# Calculated bulk modulus, refractive index and Young's modulus of crystals of space group Pmn2_1

Using PBEsol as implemented in VASP 6.6.1, the bulk modulus, refractive index and Young's modulus were calculated for 12 crystals of space group Pmn2_1. The results are shown below.

```
crystal    bulk modulus (GPa)  long-wavelength refractive index  Young's modulus (GPa)
RbNaLi2O2               25.95                             1.769                  39.64
AlHO2                  178.84                             1.799                 354.15
MgZnO2                 133.03                             1.920                 117.20
GaAlN2                 196.10                             2.265                 285.43
Mg2TeSe                 41.18                             2.297                  34.38
TiSiO4                 248.09                             2.366                 370.40
SiCN2                  203.42                             2.384                 342.40
Al2SeS                  32.31                             2.567                  38.20
ScInN2                 141.16                             2.641                 124.00
GaAlP2                  85.60                             3.065                 121.03
GaInS2                  35.85                             3.155                  61.92
RuSO                   219.19                             3.634                 284.84
```

Of the crystals in the table, RuSO has the highest refractive index, 3.634, and RbNaLi2O2 the lowest, 1.769. Comparing the bulk modulus and the refractive index column, we find no clear trend between them. If we separate the 3 crystals that contain sulfur from the rest, the mean refractive index is 3.119 for the first group and 2.278 for the second.